Here we list 11 crystals of space group I4/mmm together with their densities of states near the Fermi level. The values are results of WC calculations that we run in FLEUR MaX-R8.1. The crystal structures used here are relaxed beforehand with PBEsol. The formula gives the mean atomic mass, so no calculation enters it.

```
crystal   mean atomic mass (u)  DOS within 0.2 eV of the Fermi level (states/eV per atom)
TaPd3                      125                                                      0.356
SrNi2Ge2                    70                                                      0.632
NbPd3                      103                                                      0.466
LaFe2P2                     63                                                      0.698
WSi2                        80                                                      0.084
CsRe2P2                    113                                                      0.723
Zr2HfC3                     66                                                      0.144
VPd3                        93                                                      0.829
Fe2Pd                       73                                                      0.811
TiNbSi4                     42                                                      0.644
Fe4Co                       56                                                      0.782
```

VPd3 shows the highest density of states near the Fermi level in the table, at 0.829 states/eV per atom, while WSi2 has the lowest, at 0.084 states/eV per atom. Sorting by density of states near the Fermi level does not bring the mean atomic mass values into any clear order.